### Point defects in crystals that contain germanium: calculated maximum shift of a host atom, defect formation energy and outward shift of the neighbours

For 13 point defects in crystals that contain germanium, we calculated the maximum shift of a host atom, defect formation energy and outward shift of the neighbours with PET-MAD-S 1.6, using UPET. The results are collected in the table below.

| crystal | crystal structure | defect | max. shift of a host atom (Å) | defect formation energy (eV) | mean outward shift of neighbours (Å) |
|---|---|---|---|---|---|
| Si4Ge | R-3m | Si-on-Ge antisite, cell of 30 atoms | 0.04 | -0.02 | 0.0 |
| Si4GeSn3 | R3m | Sn-on-Si antisite (next to 4 Si), cell of 32 atoms | 0.16 | 0.02 | 0.2 |
| Si5Ge6Sn | Pm | Si-on-Ge antisite (site 6 of 6), cell of 24 atoms | 0.04 | 0.02 | 0.0 |
| Si5Ge2SnC4 | Cm | Sn-on-Si antisite (site 1 of 5), cell of 24 atoms | 0.24 | 0.50 | 0.2 |
| Li2CdGe | Heusler | Ge vacancy, cell of 31 atoms | 0.07 | 0.82 | 0.0 |
| BaAlGe | P-6m2 | Al vacancy, cell of 23 atoms | 0.15 | 0.89 | -0.1 |
| Ge7Sn5 | C2 | Ge vacancy (site 1 of 4), cell of 23 atoms | 1.04 | 1.38 | -0.1 |
| GeSn2C | P-4m2 | C-on-Ge antisite, cell of 32 atoms | 0.33 | 1.58 | -0.3 |
| Ge4Sn | Imm2 | Ge vacancy (site 5 of 5), cell of 29 atoms | 0.46 | 2.42 | -0.4 |
| Si6GeC5 | Pmm2 | C-on-Si antisite (site 2 of 4), cell of 48 atoms | 0.26 | 2.72 | -0.2 |
| Ti3Co3SiGe2 | P-6 | Ge vacancy (next to 3 Co and 6 Ti), cell of 26 atoms | 0.24 | 2.91 | -0.1 |
| SiGe | Pm | Ge vacancy (site 1 of 8), cell of 31 atoms | 0.41 | 3.23 | -0.2 |
| Si7Ge | P-43m | Ge vacancy, cell of 31 atoms | 0.24 | 4.14 | -0.2 |

As a rule, though not without exceptions, the crystals with the larger outward shifts of the neighbours show the smaller maximum shifts of a host atom. An example that departs from the trend is the Sn-on-Si antisite in Si5Ge2SnC4. Its outward shift of the neighbours of 0.2 Å lies above the -0.1 Å of the Al vacancy in BaAlGe, yet its maximum shift of a host atom is larger: 0.24 Å against 0.15 Å.

Each defect is neutral, and its energy is defined for atoms exchanged with the pure elements.